## Overview of maximum zone-centre phonon frequency without LO shift, elastic constant C44 and elastic constant C33 in crystals of four elements

This table collects calculated maximum zone-centre phonon frequency without LO shift, elastic constant C44 and elastic constant C33 for 9 crystals of four elements. The calculations used MACE-MPA-0 and were carried out in MACE 0.3.16.

| crystal | structure | max. phonon at Γ, no LO shift (cm⁻¹) | C44 (GPa) | C33 (GPa) |
|---|---|---|---|---|
| TiCrAlC | P-3m1 | 629 | 118.14 | 403.4 |
| ScAlBi2O6 | P-6m2 | 697 | 76.69 | 205.4 |
| NaLi6BiO6 | R-3m | 584 | 33.73 | 174.6 |
| LiInPb2O6 | P-31m | 550 | 42.99 | 171.9 |
| Mg3Zn2CuO6 | P3m1 | 548 | 36.25 | 154.0 |
| Al3In2As3P2 | R3m | 421 | 25.56 | 133.4 |
| Al4GaAs3P2 | I-4m2 | 399 | 51.92 | 113.2 |
| LiAgB2Se4 | I-4 | 535 | 30.59 | 67.7 |
| Cs2LiInI6 | P4/mmm | 166 | 3.45 | 9.9 |

Of the crystals in the table, TiCrAlC has the highest elastic constant C44, at 118.14 GPa, and Cs2LiInI6 has the lowest elastic constant C44, at 3.45 GPa. There is a positive tendency: where the elastic constant C33 is higher, the elastic constant C44 is usually higher. The tendency does not hold for NaLi6BiO6 and Al4GaAs3P2. Although NaLi6BiO6 has a higher elastic constant C33 (174.6 GPa against 113.2 GPa), its elastic constant C44 is lower (33.73 GPa against 51.92 GPa). Of the crystals listed, 4 contain aluminium. Their mean elastic constant C44 is 68.08 GPa, while the others average 29.40 GPa.